I ran PBE calculations in the unnamed plane-wave code for 7 crystals of space group I4_1md, and the table gives the resulting lattice parameter a and minimum direct gap. For clarity, the mean atomic mass is derived from the formula and is not a calculated result.

| crystal | a (Å) | minimum direct gap (eV) | mean atomic mass (u) |
|---|---|---|---|
| HfGeO4 | 6.6336 | 1.782 | 52.52 |
| ZrHfO4 | 6.9163 | 3.748 | 55.62 |
| HfSnO4 | 6.8638 | 2.072 | 60.20 |
| Ga2TeS2 | 7.2278 | 2.046 | 66.23 |
| NaLuSeS | 5.6119 | 1.973 | 77.25 |
| LuCuSeS | 5.3836 | 1.362 | 87.39 |
| LuAgSeS | 5.4744 | 1.590 | 98.47 |

The minimum direct gap ranges from 1.362 eV for LuCuSeS to 3.748 eV for ZrHfO4. Crystals with a larger lattice parameter a tend to have a larger minimum direct gap as well, although the trend is not strict. Compare HfGeO4 with NaLuSeS. The lattice parameter a is 6.6336 Å for HfGeO4 and 5.6119 Å for NaLuSeS, so it is larger for HfGeO4, yet the minimum direct gap of HfGeO4, 1.782 eV, is smaller than the 1.973 eV of NaLuSeS. With lattice parameters a of 6.9163 Å and 6.8638 Å, ZrHfO4 and HfSnO4 hardly differ in this respect, whereas their minimum direct gaps of 3.748 eV and 2.072 eV do.